Films with (100) faces: density of states near the Fermi level and work function

For 10 films with (100) faces, the density of states near the Fermi level and work function were calculated in GPAW with PBEsol. The results are tabulated here. The structures used here were first relaxed with r2SCAN.

\begin{tabular}{lrrrr}
\hline
crystal & crystal structure & film & DOS within 0.2 eV of the Fermi level (states/eV per atom) & work function (eV) \\
\hline
PtGe(100) & Pnma & 11.5 Å & 0.340 & 4.91 \\
RuB2(100) & Pmmn & 5.7 Å & 0.365 & 5.16 \\
Cd2TeSe(100) & P4/nmm & 6.3 Å & 0.380 & 4.93 \\
CaPd2Ge2(100) & I4/mmm & 8.5 Å & 0.544 & 4.10 \\
InSnBi(100) & I4mm & 3.6 Å & 0.595 & 3.90 \\
TiAu4(100) & I4/m & 9.7 Å & 0.616 & 4.98 \\
WMoC(100) & Pca2\_1 & 6.0 Å & 0.683 & 4.37 \\
RuSn2(100) & I4/mcm & 12.7 Å & 0.729 & 4.28 \\
Zr3Si(100) & P4\_2/n & 10.9 Å & 1.141 & 3.55 \\
Ti2Mo3(100) & C2/m & 6.3 Å & 1.299 & 3.44 \\
\hline
\end{tabular}

For Ti2Mo3(100) the density of states near the Fermi level is 1.299 states/eV per atom, the highest density of states near the Fermi level listed. For PtGe(100) it is 0.340 states/eV per atom, the lowest density of states near the Fermi level listed. Where the work function is larger, the density of states near the Fermi level is usually lower. TiAu4(100) runs against this: its work function is larger than that of PtGe(100) (4.98 eV against 4.91 eV), yet its density of states near the Fermi level is higher (0.616 states/eV per atom against 0.340 states/eV per atom).